**Calculated elastic constant C44, formation energy and density of crystals that contain sulfur**

The table lists the calculated elastic constant C44, formation energy and density of 8 crystals that contain sulfur, obtained at the rVV10 level with the unnamed plane-wave code.

| crystal | C44 (GPa) | formation energy (eV/atom) | density (g/cm³) |
|---|---|---|---|
| Hf3NbS8 (P-3m1) | 11.3 | -1.529 | 5.6 |
| MnGa2S4 (P-3m1) | 11.3 | -0.739 | 3.6 |
| Mo4Te5S3 (P3m1) | 15.5 | -0.422 | 6.7 |
| HfMoS4 (P-6m2) | 7.2 | -1.149 | 5.4 |
| WMo3S8 (P-6m2) | 13.9 | -0.952 | 5.4 |
| InGe2BiS5 (P3m1) | 15.9 | -0.471 | 4.9 |
| PtSnSe2S2 (P3m1) | 12.3 | -0.385 | 6.5 |
| NbWS4 (P-6m2) | 9.8 | -1.018 | 5.8 |

The formation energy and the elastic constant C44 tended to go up together in this table. A counterexample came from PtSnSe2S2 and InGe2BiS5: with -0.385 eV/atom the formation energy of PtSnSe2S2 was higher than the -0.471 eV/atom of InGe2BiS5, but its elastic constant C44 of 12.3 GPa was lower than 15.9 GPa. The elastic constant C44 ranged from 7.2 GPa for HfMoS4 to 15.9 GPa for InGe2BiS5.